This table covers 6 point defects in crystals that contain arsenic. It shows maximum atomic spin moment and gap between filled and empty levels. Each value is an r2SCAN result from GPAW 26.7.0. The geometry was not relaxed here. That step used PBE beforehand.

```
crystal     crystal structure                                                                  defect  max. spin moment of an atom (μB)  gap between filled and empty levels (eV)
Ga3AlAs4                 P3m1                              Ga vacancy (site 1 of 3), cell of 31 atoms                             0.156                                      0.00
Al2Ga2As3P                 Cm                       Ga-on-As antisite (site 3 of 3), cell of 32 atoms                             0.261                                      0.14
Al4AsP3                   R3m                                            As vacancy, cell of 31 atoms                             0.063                                      0.00
Al2AsP                   P3m1  As vacancy, +1.2% biaxial strain in the (0001) plane, cell of 35 atoms                             0.065                                      0.00
GaIn2As2P                Imm2                                              Ti-doped, cell of 30 atoms                             0.727                                      0.05
Mg2As2O7                 C2/m                                                                 14.3% P                             0.349                                      0.06
```

In most cases, the maximum atomic spin moment is larger when the gap between filled and empty levels is larger. This is a tendency, not a law. One exception is the Ga-on-As antisite in Al2Ga2As3P compared with Ti-doped GaIn2As2P. The gap between filled and empty levels of the Ga-on-As antisite in Al2Ga2As3P is larger (0.14 eV against 0.05 eV). Its maximum atomic spin moment, 0.261 μB, is still smaller than the 0.727 μB of Ti-doped GaIn2As2P.